### Films with (100) faces: mean nearest-neighbour distance, band gap and electron affinity

Table lists 12 films with (100) faces with mean nearest-neighbour distance, band gap and electron affinity, calculated with PBE in CP2K.

```
crystal         crystal structure                    film  mean nearest-neighbour distance (Å)  band gap (eV)  electron affinity (eV)
SrBrF(100)                 P4/nmm                   6.3 Å                                2.707          3.846                   1.864
Zr3Se2O4(100)                   –  7 Å, Se at the surface                                2.183          0.217                   5.191
HfO2(100)                I4_1/amd                   6.0 Å                                1.974          4.072                   2.507
YTaO4(100)                  I-4m2                   4.0 Å                                1.954          4.421                   2.594
ScTaO4(100)                  Cmmm                  10.1 Å                                1.936          0.322                   5.975
HfTiO4(100)                    C2                   9.7 Å                                1.888          3.022                   4.651
GeO2(100)                  rutile                   8.9 Å                                1.878          1.730                   6.551
LaTi2TaO8(100)              I-4m2                  10.6 Å                                1.873          2.710                   3.936
TiO2(100)                    Pbcn                   6.8 Å                                1.844          2.468                   5.317
SiGeN2O(100)                    –  10 Å, N at the surface                                1.690          2.906                   3.998
SiGeO4(100)               P-42_1m                   4.4 Å                                1.683          3.732                   4.310
SiO2(100)                  Pna2_1                   5.1 Å                                1.628          6.137                   2.438
```

In most rows a larger band gap goes with a smaller electron affinity. Counterexample: band gap of YTaO4(100) is larger than that of SrBrF(100) (4.421 eV, 3.846 eV), yet the electron affinity of YTaO4(100) is larger (2.594 eV, 1.864 eV). GeO2(100) has the largest electron affinity in the table, 6.551 eV. SrBrF(100) has the smallest, 1.864 eV.